### Computed band gaps for crystals of space group P3m1

We calculated the band gaps of 8 crystals of space group P3m1 with WC, using ABINIT, and collected the results in this table. These calculations start from structures that were relaxed with PBEsol beforehand. No calculation is needed for the mean atomic mass, since the formula fixes it.

| crystal | band gap (eV) | mean atomic mass (u) |
|---|---|---|
| GaBP2 | 0.25 | 36 |
| CsTiTlF6 | 4.14 | 55 |
| InNiAuPd | 0.00 | 119 |
| GaBSbP | 0.56 | 58 |
| NiAuPdGe | 0.00 | 109 |
| MgZn3O4 | 1.10 | 36 |
| YScO3 | 3.65 | 36 |
| IrMo3 | 0.00 | 120 |

Crystals with a larger band gap tend to have a lower mean atomic mass. Compare CsTiTlF6 with GaBP2. Although the band gap of CsTiTlF6 is larger (4.14 eV against 0.25 eV), its mean atomic mass is higher, at 55 u against 36 u.